# Calculated density of states near the Fermi level and pair interaction energy for point defects in crystals that contain titanium

We calculated density of states near the Fermi level and pair interaction energy for 6 point defects in crystals that contain titanium with PBEsol, using the unnamed code, and put the results in the table below.

| crystal | crystal structure | defect | DOS within 0.4 eV of the Fermi level (states/eV per atom) | pair interaction energy, negative for attraction (eV) |
|---|---|---|---|---|
| TiCo | CsCl type | far pair of Fe dopants, cell of 32 atoms | 1.020 | 0.02 |
| Ti | P6/mmm | middle pair of Sn dopants, cell of 36 atoms | 1.130 | 0.00 |
| ZrTi4N5 | C2/m | far pair of Mo dopants, cell of 30 atoms | 0.391 | 0.00 |
| TiAl2 | I4_1/amd | close pair of Ge dopants, cell of 24 atoms | 0.514 | 0.20 |
| Ti3Se4 | P6_3/m | close pair of Mo dopants, cell of 28 atoms | 0.558 | -0.07 |
| TiAl | P4/mmm | close pair of Ge dopants, cell of 32 atoms | 0.824 | 0.05 |

TiAl2 (close pair of Ge dopants) has the highest pair interaction energy here, 0.20 eV. At the other end is Ti3Se4 (close pair of Mo dopants), with -0.07 eV. As far as this table goes, pair interaction energy and density of states near the Fermi level look unrelated.